The table below lists the density of states near the Fermi level, change in volume per atom and distance to the site's neighbours of 10 point defects in crystals that contain selenium, all calculated with r2SCAN+D3(BJ) in the unnamed code.

```
crystal,crystal structure,defect,DOS within 0.4 eV of the Fermi level (states/eV per atom),change in volume (%),mean distance to neighbours (Å)
GeSeS,P-3m1,"Hf-doped, cell of 24 atoms",0.2,2.00,2.534
ZrTiSe4,P2/m,"S-doped, cell of 24 atoms",0.2,-0.65,2.475
AuSe,C2/m,"Br-doped, cell of 24 atoms",0.2,1.42,2.593
Pt2TeSe2S,P3m1,25% Cl,0.3,0.42,2.563
NbSnSeS3,Cm,"Sb-doped, cell of 36 atoms",0.3,2.18,2.474
NbSe2,P6_3/mmc,"V-doped, cell of 24 atoms",0.3,-0.19,2.554
NbWTe2Se2,P-6m2,25% Sb,0.4,-1.44,2.962
NbWSe4,P-6m2,"Sb-doped, cell of 24 atoms",0.5,4.60,2.699
TaSe2,P-6m2,"S-doped, cell of 36 atoms",0.6,-0.40,2.465
AgSe,zinc blende,"Li-doped, cell of 32 atoms",0.8,-0.74,2.513
```

It is worth checking whether density of states near the Fermi level and distance to the site's neighbours are related. For these crystals, no clear link can be seen. Here is another way to group the data. Taking only the 4 crystals that contain niobium, the mean distance to the site's neighbours is 2.672 Å. All the others give 2.524 Å.